## Maximum atomic spin moment and Fermi velocity of crystals of space group P-3m1

I calculated maximum atomic spin moment and Fermi velocity for 6 crystals of space group P-3m1 with LDA, using VASP. The results are collected in the table below. I took the crystal structures from a previous relaxation with PBE.

```
crystal  max. spin moment of an atom (μB)  mean Fermi velocity (×10⁵ m/s)
VMnSb2                                2.8                           1.922
VMnBi2                                3.3                           2.231
VMnP2                                 1.5                           2.336
VMnAs2                                2.5                           2.472
HfCrN2                                2.2                           2.907
MnFeTe2                               3.4                           3.010
```

I find the highest Fermi velocity for MnFeTe2 (3.010 ×10⁵ m/s) and the lowest for VMnSb2 (1.922 ×10⁵ m/s). Comparing the Fermi velocity with the maximum atomic spin moment, I find no consistent pattern. When only one element is replaced by the next heavier one in its group, the Fermi velocity does not change in one direction: VMnP2 2.336 ×10⁵ m/s, VMnAs2 2.472 ×10⁵ m/s, VMnSb2 1.922 ×10⁵ m/s, VMnBi2 2.231 ×10⁵ m/s.